## Net spin moments per atom of crystals that contain iron

Below are 15 crystals that contain iron with their net spin moments per atom. The values come from PBE calculations run in GPAW. The structures come from an earlier relaxation with PBEsol. The mean atomic mass is taken from the formula of each crystal. It is not a result of the calculations.

\begin{tabular}{lrr}
\hline
crystal & mean atomic mass (u) & net moment per atom (μB) \\
\hline
MnFePt2 (Pmmm) & 125.24 & 0.00 \\
MnFe2Ni6Pt3 (Pmm2) & 92.00 & 1.19 \\
FeCo2Sn3 (Cmmm) & 88.31 & 0.29 \\
FeCoSn2 (P2/m) & 88.05 & 0.38 \\
FePd (P4/mmm) & 81.13 & 1.62 \\
MnFeRh2 (Heusler) & 79.15 & 2.16 \\
Cr5FeTe3Se3 (P3m1) & 77.96 & 1.49 \\
GaFe2 (P6/mmm) & 60.47 & 0.00 \\
MnFeCo6Si8 (R3) & 43.07 & 0.14 \\
FeCo3S8 (R-3) & 40.76 & 0.23 \\
KFeS2 (C2/c) & 39.77 & 0.00 \\
Ga3FeO6 (R3) & 36.10 & 0.50 \\
Fe3CoB4 (Pc) & 33.71 & 0.53 \\
MnFeB2 (P2\_1/m) & 33.10 & 0.77 \\
Ca2FeNiO6 (P4/mmm) & 29.07 & 0.36 \\
\hline
\end{tabular}

Between the mean atomic mass and the net spin moment per atom, this table shows no clear connection.